For each of 6 crystals of space group P-3m1, the table gives the volume per atom, density and bulk modulus as calculated with PBE+D3(BJ) in CP2K.

| crystal | volume per atom (Å³) | density (g/cm³) | bulk modulus (GPa) |
|---|---|---|---|
| K2BaS2 | 32.50 | 2.86 | 27.8 |
| Ga2TeSe | 27.68 | 5.19 | 29.4 |
| Ag2Bi3 | 27.12 | 10.32 | 62.5 |
| Ag2Pb3 | 26.51 | 10.49 | 52.6 |
| Cd3TeSe2 | 24.51 | 7.03 | 61.9 |
| Zn3TeSe2 | 20.16 | 6.61 | 72.7 |

Where the volume per atom is larger, the bulk modulus is mostly lower. Compare Ag2Bi3 with Ag2Pb3: the volume per atom is 27.12 Å³ against 26.51 Å³, so larger for Ag2Bi3, while the bulk modulus of Ag2Bi3 is higher, 62.5 GPa against 52.6 GPa. Splitting the table, the 3 crystals that contain selenium give a mean volume per atom of 24.12 Å³, and the rest give 28.71 Å³. Values of volume per atom range from 20.16 Å³ for Zn3TeSe2 to 32.50 Å³ for K2BaS2.